Crystals of space group I-4m2 that contain silicon: calculated density and elastic constant C12

Here you find 14 crystals of space group I-4m2 that contain silicon with their density and elastic constant C12, each calculated with PET-OMat-S in UPET.

<table>
<tr><th>crystal</th><th>density (g/cm³)</th><th>C12 (GPa)</th></tr>
<tr><td>TaCoNiSi2</td><td>9.2</td><td>166.22</td></tr>
<tr><td>Ni3Pt3Si2Ge</td><td>11.2</td><td>159.35</td></tr>
<tr><td>HfFePdSi2</td><td>9.0</td><td>154.52</td></tr>
<tr><td>NbCoNiSi2</td><td>6.9</td><td>146.99</td></tr>
<tr><td>HfTiCoSi2</td><td>7.5</td><td>141.75</td></tr>
<tr><td>TiCoNiSi2</td><td>5.7</td><td>138.01</td></tr>
<tr><td>ZrCoNiSi2</td><td>6.4</td><td>106.12</td></tr>
<tr><td>Hf2SiGeO8</td><td>7.1</td><td>74.45</td></tr>
<tr><td>Si5C</td><td>2.5</td><td>50.84</td></tr>
<tr><td>Si7Pb3</td><td>5.3</td><td>30.69</td></tr>
<tr><td>Si2BiSbO8</td><td>5.8</td><td>29.42</td></tr>
<tr><td>Si5Ge</td><td>2.8</td><td>26.25</td></tr>
<tr><td>Si3SnC2</td><td>4.1</td><td>20.97</td></tr>
<tr><td>Si6GeC7</td><td>3.6</td><td>18.90</td></tr>
</table>

Sort the table by density, and the elastic constant C12 mostly increases along with it. Compare Si3SnC2 and Si5C: the density is 4.1 g/cm³ for Si3SnC2 and 2.5 g/cm³ for Si5C, while the elastic constant C12 is 20.97 GPa and 50.84 GPa. So Si3SnC2 has the higher density but a lower elastic constant C12. TaCoNiSi2 has the highest elastic constant C12 in the table, 166.22 GPa, and Si6GeC7 has the lowest, 18.90 GPa. If you average the elastic constant C12 over the 5 crystals that contain nickel, you get 143.34 GPa. For the remaining crystals you get 60.87 GPa. With densities of 5.7 g/cm³ and 5.8 g/cm³, TiCoNiSi2 and Si2BiSbO8 are close in density, yet their elastic constants C12 (138.01 GPa against 29.42 GPa) are clearly apart.

Calculations like these leave open whether every crystal in the list can be made, and some of them exist only on paper.